Computed distance to the site's neighbours and maximum gap near the Fermi level for point defects in crystals that contain sulfur

Calculations with PBE+D3(BJ) in VASP 6.6.1 have now been completed for 12 point defects in crystals that contain sulfur, and the table presents the resulting distance to the site's neighbours and maximum gap near the Fermi level.

| crystal | crystal structure | defect | mean distance to neighbours (Å) | max. gap near the Fermi level (eV) |
|---|---|---|---|---|
| Pd3P2S8 | P-3m1 | As-doped, cell of 26 atoms | 2.2261 | 1.183 |
| WMoS4 | P-6m2 | Re-doped, −1% biaxial strain in the (0001) plane, cell of 24 atoms | 2.3895 | 0.632 |
| Mo4Se3S5 | P3m1 | Ta-doped, cell of 36 atoms | 2.4422 | 0.304 |
| W2SeS3 | P3m1 | 5.56% Cl | 2.5007 | 0.234 |
| PtSnSeS3 | Pm | Ga-doped, cell of 24 atoms | 2.5058 | 0.287 |
| HgS | P3_221 | Se-doped, cell of 24 atoms | 2.5234 | 1.152 |
| WS2 | P6_3/mmc | As-doped, cell of 24 atoms | 2.5333 | 0.678 |
| Mo2SeS3 | Pmn2_1 | As-doped, cell of 24 atoms | 2.5342 | 0.510 |
| HfSn2S6 | C2/m | P-doped, cell of 27 atoms | 2.5938 | 0.252 |
| HfSnS4 | P3m1 | 6.25% P | 2.6185 | 0.701 |
| Sn2Se3S | P-3m1 | 5.56% Cl | 2.8032 | 0.355 |
| Sb2TeSeS | R3m | Br-doped, −1.5% biaxial strain in the (0001) plane, cell of 35 atoms | 3.0725 | 0.371 |

Of the crystals in the table, Br-doped Sb2TeSeS has the largest distance to the site's neighbours, at 3.0725 Å, and As-doped Pd3P2S8 the smallest, at 2.2261 Å. A comparison of maximum gap near the Fermi level and distance to the site's neighbours across the table reveals no clear trend.